For 10 crystals that contain nickel, the bulk modulus, density and mean nearest-neighbour distance given below were computed with LAMMPS at the EAM level.

| crystal | bulk modulus (GPa) | density (g/cm³) | mean nearest-neighbour distance (Å) |
|---|---|---|---|
| Ta8Ni3Pt (P422) | 167.9 | 15.732 | 2.567 |
| Fe2Ni2PdPt3 (Pmmm) | 204.4 | 14.943 | 2.597 |
| Fe2Ni3Pt3 (Pmmm) | 194.5 | 14.932 | 2.532 |
| Ni3Au2 (R-3m) | 133.5 | 13.802 | 2.605 |
| Fe3Ni4Pt (Pmmm) | 164.2 | 10.949 | 2.492 |
| Fe4Ni5Pt (P2/m) | 158.6 | 10.441 | 2.489 |
| Ni3Pd (Pmmm) | 150.7 | 9.742 | 2.509 |
| Fe3Co4Ni5 (Pmm2) | 160.0 | 8.633 | 2.505 |
| Fe3Ni5 (Amm2) | 138.8 | 8.522 | 2.494 |
| TiNi (CsCl type) | 129.6 | 6.252 | 2.639 |

A higher density is, for the most part, accompanied by a higher bulk modulus. A counterexample is given by Ni3Au2 and Fe3Co4Ni5. With a density of 13.802 g/cm³, Ni3Au2 exceeds Fe3Co4Ni5 (8.633 g/cm³) in this respect, but its bulk modulus, 133.5 GPa, is lower than the 160.0 GPa found for Fe3Co4Ni5. The highest bulk modulus in the table, 204.4 GPa, belongs to Fe2Ni2PdPt3, and the lowest, 129.6 GPa, to TiNi.